**Zirconium-doped crystals: calculated substitution energy and density of states near the Fermi level**

Using PBEsol as implemented in VASP 6.6.1, we computed the substitution energy and density of states near the Fermi level of 16 zirconium-doped crystals. The table below summarizes these values.

| crystal | crystal structure | defect | substitution energy (eV) | DOS within 0.4 eV of the Fermi level (states/eV per atom) |
|---|---|---|---|---|
| LaB6 | Pm-3m | Zr-doped, cell of 28 atoms | 3.177 | 0.144 |
| CaHfAs2 | R-3m | Zr-doped, −0.5% biaxial strain in the (0001) plane, cell of 28 atoms | -0.173 | 0.183 |
| ScMnO3 | P6_3cm | Zr-doped, cell of 30 atoms | 0.252 | 0.220 |
| Ta3B4 | Immm | Zr-doped, cell of 35 atoms | -0.855 | 0.254 |
| TiNbSi4 | F222 | Zr-doped, cell of 36 atoms | 0.160 | 0.270 |
| HfNbC2 | P4/mmm | Zr-doped, cell of 32 atoms | 0.254 | 0.279 |
| InAuTe2 | P3m1 | Zr-doped, cell of 36 atoms | -0.175 | 0.288 |
| HfTa2Nb3N6 | Amm2 | Zr-doped, cell of 24 atoms | -1.096 | 0.290 |
| HfTaNb2C4 | P4/mmm | Zr-doped, cell of 32 atoms | -0.643 | 0.308 |
| HfTiGa2As2 | C2 | Zr-doped, cell of 36 atoms | -0.484 | 0.333 |
| NbSi2 | I4/mmm | Zr-doped, cell of 27 atoms | 0.487 | 0.371 |
| LaBi2 | Cmce | Zr-doped, cell of 24 atoms | 1.740 | 0.411 |
| SrAg2 | Imma | Zr-doped, cell of 24 atoms | 1.988 | 0.556 |
| HfIr3 | Cu3Au type | Zr-doped, cell of 32 atoms | 0.256 | 0.728 |
| TiAl | WC type | Zr-doped, cell of 36 atoms | 0.080 | 1.078 |
| TaCo3 | Cu3Au type | Zr-doped, cell of 32 atoms | 0.365 | 1.124 |

The substitution energy ranges from -1.096 eV for Zr-doped HfTa2Nb3N6 up to 3.177 eV for Zr-doped LaB6. Sorting the crystals by density of states near the Fermi level brings no visible order to their substitution energy. For the 4 crystals that contain tantalum, the mean substitution energy comes to -0.557 eV, against 0.630 eV for all others.